### Table of band gaps for crystals of two elements

The table lists the band gaps of 8 crystals of two elements, as calculated with PBEsol+SOC in GPAW. Before these calculations, the structures were relaxed with PBEsol. The mean atomic mass is given by the formula of each crystal and does not come from the calculations.

```
crystal             band gap (eV)  mean atomic mass (u)
Si3Ge (Pmn2_1)                0.4                    39
ZrO2 (P4_2/nmc)               4.0                    41
GaP (wurtzite)                1.3                    50
TiNi (Cmcm)                   0.0                    53
SnS (Pnma)                    0.6                    75
ZnTe (P6_3/mmc)               0.0                    96
Pd3Sn (Cu3Au type)            0.0                   109
PtRh (P4/mmm)                 0.0                   149
```

The mean atomic mass broadly runs against the band gap: where the band gap is larger, the mean atomic mass is mostly lower. An exception is found in GaP and Si3Ge: although the band gap of GaP is larger (1.3 eV against 0.4 eV), its mean atomic mass is higher than that of Si3Ge (50 u against 39 u).